I calculated the formation energy and mean nearest-neighbour distance of 8 crystals of four elements with r2SCAN. The program used was VASP. The results are collected in the table. Unlike the other values, the mean atomic mass is not a result of the calculations. It is taken from the formula.

```
crystal      structure  mean atomic mass (u)  formation energy (eV/atom)  mean nearest-neighbour distance (Å)
Li7Mn4CoO12         C2                  21.6                      -2.175                               1.9495
Cd2Ag3BiO6        C2/m                  71.1                      -0.827                               2.1159
CdSnSeS            R3m                  85.5                      -0.522                               2.8304
ZrTi2TaSi8        C222                  49.4                      -0.481                               2.5622
BeAg2PbS4        I-42m                  70.0                      -0.399                               2.2834
Ni4Pt3SiGe3       P3m1                  96.9                      -0.313                               2.4045
GaIn6As2P5        I4mm                  76.0                      -0.080                               2.6395
BiSb2As5Te6         Pm                 113.8                       0.000                               2.7734
```

The mean atomic mass and the mean nearest-neighbour distance seem to rise together. There may be exceptions to this. Comparing Cd2Ag3BiO6 and ZrTi2TaSi8 shows an exception. The mean atomic mass is higher for Cd2Ag3BiO6 (71.1 u) than for ZrTi2TaSi8 (49.4 u). The mean nearest-neighbour distance, however, is smaller for Cd2Ag3BiO6 (2.1159 Å) than for ZrTi2TaSi8 (2.5622 Å).

The tendency also fails for Ni4Pt3SiGe3 and GaIn6As2P5. Ni4Pt3SiGe3 has a mean atomic mass of 96.9 u, while GaIn6As2P5 has 76.0 u. So Ni4Pt3SiGe3 has the higher mean atomic mass. Its mean nearest-neighbour distance is smaller, though, with 2.4045 Å against 2.6395 Å for GaIn6As2P5. The largest mean nearest-neighbour distance in the table belongs to CdSnSeS (2.8304 Å). The smallest mean nearest-neighbour distance belongs to Li7Mn4CoO12 (1.9495 Å).

Some of these crystals exist only on paper. Calculations like ours cannot show whether all of them can be made.